## Results for point defects in crystals that contain tellurium: substitution energy and maximum gap near the Fermi level

We calculated the substitution energy and maximum gap near the Fermi level of 12 point defects in crystals that contain tellurium with r2SCAN. The runs were done in VASP. The table below collects the results.

| crystal | crystal structure | defect | substitution energy (eV) | max. gap near the Fermi level (eV) |
|---|---|---|---|---|
| BiSb3Te3S3 | – | Mg-doped, sheet, cell of 20 atoms | -1.636 | 0.86 |
| BiSbTeSe2 | – | Cl-doped, sheet, cell of 35 atoms | -0.711 | 1.18 |
| InCdSbTe | R3m | Bi-doped, cell of 28 atoms | 0.376 | 0.32 |
| CdTe | zinc blende | Pb-doped, cell of 32 atoms | 0.832 | 0.99 |
| Mg2Zn2Hg3Te7 | Cm | Ga-doped, cell of 28 atoms | 1.018 | 0.62 |
| BeTe | zinc blende | P-doped, cell of 54 atoms | 1.148 | 2.32 |
| ZnTe | zinc blende | As-doped, cell of 32 atoms | 1.218 | 1.79 |
| MgZnTe2 | R3m | Al-doped, cell of 32 atoms | 1.345 | 1.76 |
| HgZnTe2 | R3m | Au-doped, cell of 28 atoms | 1.380 | 0.28 |
| Zn4BeTe2Se3 | Imm2 | Al-doped, cell of 30 atoms | 1.521 | 1.63 |
| MgZn5Te3S3 | P3m1 | I-doped, cell of 36 atoms | 1.754 | 0.91 |
| AlAgTe2 | I-42d | Ge-doped, cell of 32 atoms | 2.320 | 1.15 |

The table gives no clear link between the maximum gap near the Fermi level and the substitution energy. We separate the 3 crystals that contain antimony from the rest. Their mean substitution energy is -0.657 eV, against 1.393 eV for the others. Ge-doped AlAgTe2 has the highest substitution energy in the table, at 2.320 eV. Mg-doped BiSb3Te3S3 has the lowest, at -1.636 eV. We consider neutral defects only. Their energies assume exchange of atoms with the pure elements.